For this exercise we take 6 crystals of space group R3m and tabulate their density of states near the Fermi level, formation energy and degree of spin polarisation near the Fermi level, values that were calculated with PBE using VASP.

| crystal | DOS within 0.2 eV of the Fermi level (states/eV per atom) | formation energy (eV/atom) | degree of spin polarisation (%) |
|---|---|---|---|
| Co3Ni2Pt3 | 1.2 | 0.02 | 66 |
| ZrRuPb2O6 | 0.3 | −1.74 | 97 |
| Co2Cu2Ag | 0.9 | 0.26 | 66 |
| Mn2TeS | 0.5 | −0.24 | 49 |
| CrCdTe2 | 0.5 | −0.13 | 100 |
| Zr2HfCrN4 | 0.3 | −1.42 | 25 |

The density of states near the Fermi level and the formation energy tend to rise together: where the density of states near the Fermi level is higher, the formation energy is usually higher too. One exception is Co3Ni2Pt3 compared with Co2Cu2Ag. Its density of states near the Fermi level of 1.2 states/eV per atom exceeds the 0.9 states/eV per atom of Co2Cu2Ag, while its formation energy of 0.02 eV/atom is lower than the 0.26 eV/atom of Co2Cu2Ag. The formation energy ranges from −1.74 eV/atom for ZrRuPb2O6 up to 0.26 eV/atom for Co2Cu2Ag.